# Computed density of states near the Fermi level and maximum zone-centre phonon frequency without LO shift of selected crystals that contain titanium

Listed here are the density of states near the Fermi level and maximum zone-centre phonon frequency without LO shift of 19 crystals that contain titanium, as obtained from LDA calculations run in GPAW 26.7.0.

| crystal | DOS within 0.2 eV of the Fermi level (states/eV per atom) | max. phonon at Γ, no LO shift (cm⁻¹) |
|---|---|---|
| TiTaCu2 (Heusler) | 1.1 | 241 |
| TiMo (CsCl type) | 1.6 | 253 |
| Ti2RuMo (Heusler) | 0.9 | 278 |
| TiMoSi2 (Pmmm) | 0.5 | 439 |
| TiRu (CsCl type) | 0.3 | 233 |
| TiTaNb2 (Heusler) | 1.7 | 215 |
| TiW (Cmmm) | 1.3 | 241 |
| TiCu2Pt (Heusler) | 1.1 | 252 |
| TiNbGa2 (Pmmm) | 0.5 | 277 |
| TiTaSi2 (Pmmm) | 0.5 | 405 |
| Ti2CuMo (Heusler) | 0.8 | 259 |
| MgTiB4 (P6/mmm) | 0.1 | 905 |
| TiAlCu (I4mm) | 0.7 | 313 |
| TiRe (Cmmm) | 0.9 | 279 |
| Ti2CuRu (P4/mmm) | 0.9 | 328 |
| TiTaMo2 (Heusler) | 1.1 | 274 |
| TiCo (CsCl type) | 1.3 | 230 |
| NaTiS2 (R-3m) | 0.6 | 402 |
| TiTaRuW (F-43m) | 0.5 | 293 |

- No crystal in the table exceeds the maximum zone-centre phonon frequency without LO shift of MgTiB4, which is 905 cm⁻¹, and none falls below that of TiTaNb2, which is 215 cm⁻¹.
- In most cases, the crystals with a higher maximum zone-centre phonon frequency without LO shift are those with a lower density of states near the Fermi level.
- The tendency does not hold for TiRe and TiRu. With 279 cm⁻¹ against 233 cm⁻¹, TiRe has the higher maximum zone-centre phonon frequency without LO shift, but with 0.9 states/eV per atom against 0.3 states/eV per atom, its density of states near the Fermi level is higher.
- We also find the tendency broken for Ti2CuRu relative to TiNbGa2. Even though the maximum zone-centre phonon frequency without LO shift of Ti2CuRu is higher (328 cm⁻¹, against 277 cm⁻¹ for TiNbGa2), the computed density of states near the Fermi level of Ti2CuRu, 0.9 states/eV per atom, is higher than the 0.5 states/eV per atom obtained for TiNbGa2.
- Compare TiRu and TiCo. Their maximum zone-centre phonon frequency without LO shift is close (233 cm⁻¹ against 230 cm⁻¹), their density of states near the Fermi level is not (0.3 states/eV per atom against 1.3 states/eV per atom).